Computed transverse speed of sound and density of crystals of space group Cm

The table lists transverse speed of sound and density for 11 crystals of space group Cm. All values were calculated with MACE-MPA-0 in MACE 0.3.16.

<table>
<tr><th>crystal</th><th>transverse speed of sound (km/s)</th><th>density (g/cm³)</th></tr>
<tr><td>Ca5MgSe6</td><td>1.44</td><td>2.80</td></tr>
<tr><td>AlGaInP3</td><td>3.27</td><td>3.71</td></tr>
<tr><td>Al5Ga3As7P</td><td>2.98</td><td>4.04</td></tr>
<tr><td>Mg3Zn3Al3GaO12</td><td>3.48</td><td>4.19</td></tr>
<tr><td>CoNiPdRuSi8</td><td>2.34</td><td>5.28</td></tr>
<tr><td>MgZn3Cd3O7</td><td>2.27</td><td>5.62</td></tr>
<tr><td>Lu2ScNbO7</td><td>2.56</td><td>5.84</td></tr>
<tr><td>Ge3Pb</td><td>1.59</td><td>6.42</td></tr>
<tr><td>Si3Sn3Pb4</td><td>1.31</td><td>6.51</td></tr>
<tr><td>Zr2HfTi3N6</td><td>4.21</td><td>7.50</td></tr>
<tr><td>NbWSi3Ge</td><td>4.12</td><td>8.33</td></tr>
</table>

At 4.21 km/s, Zr2HfTi3N6 has the highest transverse speed of sound in the table. At the other end stands Si3Sn3Pb4, with 1.31 km/s. Sorting the table by the density does not bring the transverse speeds of sound into any clear order.